# Calculated density, band gap and mean nearest-neighbour distance of crystals of space group Cm

Calculations with r2SCAN in VASP gave the density, band gap and mean nearest-neighbour distance of the 13 crystals of space group Cm shown below. The mean atomic mass follows directly from each formula and is not a calculated quantity.

| crystal | density (g/cm³) | mean atomic mass (u) | band gap (eV) | mean nearest-neighbour distance (Å) |
|---|---|---|---|---|
| HfPt2TeSe3S2 | 7.598 | 110.81 | 0.0 | 2.50 |
| ZrCu | 7.400 | 77.39 | 0.0 | 2.63 |
| Cd2PbTe2Se | 6.334 | 127.70 | 1.4 | 2.77 |
| Cu2HgGeTeS3 | 5.906 | 78.01 | 0.2 | 2.35 |
| Al3Ga2InTe6 | 5.792 | 91.73 | 0.0 | 2.88 |
| GaIn2SbAs2 | 5.534 | 95.16 | 0.0 | 2.57 |
| SiGe5C4 | 5.504 | 43.93 | 0.0 | 2.00 |
| AlGa4Sb2As3 | 5.117 | 77.42 | 0.7 | 2.50 |
| Al3In2BN6 | 5.060 | 33.79 | 2.0 | 1.82 |
| Y2Sc2ZrHfO10 | 4.987 | 43.59 | 5.1 | 2.08 |
| GeC7 | 4.526 | 19.59 | 1.8 | 1.60 |
| Ga5InP6 | 4.255 | 54.11 | 1.7 | 2.37 |
| Mg3ZnSeS3 | 2.871 | 39.18 | 3.2 | 2.41 |

The mean nearest-neighbour distance and the mean atomic mass broadly increase together across the table. An exception is ZrCu. With a larger mean nearest-neighbour distance than HfPt2TeSe3S2 (2.63 Å and 2.50 Å), it has the lower mean atomic mass (77.39 u and 110.81 u).